The table below lists the volume per atom, lattice parameter b and lattice parameter c of 13 crystals of space group C222 that contain gold, calculated with PBE in GPAW 26.7.0.

```
crystal  volume per atom (Å³)   b (Å)  c (Å)
AuPtSn8                  25.5  11.741  6.550
AuHgGe8                  20.5  11.161  6.037
AuSn8Sb                  28.1  12.516  6.776
InAuSn8                  27.5  12.056  6.832
In8AuPd                  25.1  11.953  6.493
CuAuSn8                  25.4  11.699  6.523
AuHgPb8                  30.9  12.176  7.130
AuPdSn8                  25.5  11.766  6.539
In8AgAu                  25.9  12.049  6.537
AuHgSn8                  27.1  12.014  6.708
In8NiAu                  24.4  11.826  6.421
AuBi8Sb                  32.3  13.385  7.029
NiAuSn8                  24.8  11.621  6.547
```

Crystals with a larger volume per atom generally had a larger lattice parameter b as well. Against the tendency, CuAuSn8 shows a larger volume per atom than In8NiAu (25.4 Å³ vs. 24.4 Å³), while its lattice parameter b is smaller (11.699 Å vs. 11.826 Å).

Comparing AuPtSn8 with In8AuPd gave one more exception. For AuPtSn8, the volume per atom was larger (25.5 Å³ as opposed to 25.1 Å³), whereas the lattice parameter b was smaller (11.741 Å as opposed to 11.953 Å). For AuHgGe8 11.161 Å, AuHgSn8 12.014 Å, AuHgPb8 12.176 Å, with one element moving down its group, each step gave a higher lattice parameter b.